Values of mean nearest-neighbour distance, work function, surface energy and band gap across films that contain arsenic

What follows are 17 films that contain arsenic with their mean nearest-neighbour distance, work function, surface energy and band gap. Every value comes from our own PBEsol calculations in GPAW.

```
crystal           crystal structure    film  mean nearest-neighbour distance (Å)  work function (eV)  surface energy (J/m²)  band gap (eV)
Ca2Y2As2C(11-20)              P-6m2   6.2 Å                               2.5532                 3.5                  0.925            0.0
CuAsS(010)                     Pnma   7.5 Å                               2.2369                 5.1                  0.509            0.0
BiAs(100)                      C2/m  14.4 Å                               2.7021                 4.3                  0.292            0.0
TaNb3AsP3(010)                   Cm   6.7 Å                               2.4602                 4.7                  2.810            0.0
Al3AsN2(11-20)                 P3m1   9.8 Å                               1.9681                 3.9                  0.546            0.0
ScVAlAs(100)                 Pmn2_1   5.6 Å                               2.5584                 3.7                  1.313            0.0
ZrAs2(001)                     Pnma  18.0 Å                               2.6684                 4.3                  1.485            0.0
TaNbAsP(100)                   Imm2  10.1 Å                               2.4881                 4.7                  2.684            0.0
Nb2AsP(010)                    Imm2   8.5 Å                               2.5058                 4.6                  2.798            0.0
ScTaGa2As2(110)                F222   4.4 Å                               2.5540                 4.2                  0.960            0.0
RuAs2(100)                     Pnnm   5.4 Å                               2.3553                 4.8                  2.264            0.0
NbAs(110)                    I4_1md   7.3 Å                               2.5313                 4.1                  2.181            0.0
CoAs2(001)                   P2_1/c   5.3 Å                               2.2452                 4.6                  1.115            0.0
AlInBAs3(100)                  Imm2   9.6 Å                               2.3067                 4.7                  0.590            0.0
NbAs2(100)                     C2/m   4.1 Å                               2.5601                 5.1                  1.271            0.0
ZnGeAs2(11-20)                  R3m   6.0 Å                               2.4044                 5.1                  0.634            0.0
Al2InSbAs2(010)                Imm2   6.4 Å                               2.5428                 4.9                  0.690            0.0
```

The highest surface energy belongs to TaNb3AsP3(010), with 2.810 J/m², and the lowest surface energy to BiAs(100), with 0.292 J/m². We see no clear connection between the mean nearest-neighbour distance and the surface energy in these crystals.